The maximum shift of a host atom, gap between filled and empty levels and outward shift of the neighbours of point defects in crystals that contain tin

The table below lists the maximum shift of a host atom, gap between filled and empty levels and outward shift of the neighbours of 20 point defects in crystals that contain tin, all calculated with rev-vdW-DF2 in VASP 6.6.1.

| crystal | crystal structure | defect | max. shift of a host atom (Å) | gap between filled and empty levels (eV) | mean outward shift of neighbours (Å) |
|---|---|---|---|---|---|
| GeSnO2 | P4/nmm | Sn vacancy, cell of 31 atoms | 0.2 | 0.00 | 0.183 |
| SnBiSbSe4 | R3m | Sb vacancy, cell of 27 atoms | 0.2 | 0.00 | 0.039 |
| GeSnSeS | Pm | S vacancy (next to 3 Sn), cell of 31 atoms | 0.4 | 0.29 | -0.301 |
| Sn4SeS7 | P3m1 | S vacancy (site 2 of 7), cell of 35 atoms | 0.6 | 0.49 | 0.068 |
| Ge3SnS4 | Pm | Sn-on-Ge antisite (site 3 of 3), cell of 32 atoms | 0.1 | 0.85 | 0.106 |
| TiSnSe2S2 | P3m1 | Sn-on-Se antisite (next to 3 Sn), cell of 24 atoms | 0.4 | 0.00 | 0.062 |
| MgSnO2 | Pm | O vacancy (site 4 of 6), cell of 23 atoms | 0.3 | 0.23 | -0.047 |
| Ge3SnTe2Se2 | R3m | Se vacancy (next to 3 Ge and 3 Sn), cell of 31 atoms | 0.2 | 0.00 | -0.137 |
| PtSnSe2S2 | P2/m | Pt-on-Se antisite, cell of 24 atoms | 0.5 | 0.61 | -0.226 |
| BaSnF4 | P4/nmm | F vacancy (next to 1 Sn), cell of 23 atoms | 0.5 | 0.00 | 0.457 |
| MgSn3O4 | I4mm | Mg-on-Sn antisite (site 2 of 2), cell of 32 atoms | 0.1 | 1.58 | 0.067 |
| SnPb4Te2S3 | R3m | Pb vacancy (site 1 of 4), cell of 29 atoms | 0.5 | 0.07 | 0.029 |
| SnSb2Te4 | R-3m | Te vacancy (3-fold site), cell of 27 atoms | 0.1 | 0.21 | -0.111 |
| Ge2SnTe2Se | P3m1 | Ge vacancy (next to 6 Te), cell of 23 atoms | 0.4 | 0.00 | -0.042 |
| HfSnS4 | P3m1 | Hf vacancy, cell of 23 atoms | 1.0 | 1.13 | 0.051 |
| SnPbO2 | P4/nmm | Pb-on-Sn antisite, cell of 32 atoms | 0.1 | 0.68 | 0.079 |
| PtSnS4 | P3m1 | Pt-on-S antisite (site 4 of 4), cell of 24 atoms | 0.2 | 0.31 | -0.095 |
| Al2CdSnO6 | P-3m1 | O vacancy (next to 3 Al), cell of 29 atoms | 0.4 | 0.00 | -0.044 |
| PtSn2Se2S4 | P-3m1 | Pt-on-Sn antisite, cell of 36 atoms | 0.2 | 0.39 | -0.171 |
| SnBiSbTe4 | R3m | Bi-on-Sn antisite, cell of 28 atoms | 0.1 | 0.00 | 0.013 |

No clear relation between the maximum shift of a host atom and the gap between filled and empty levels is apparent in this table.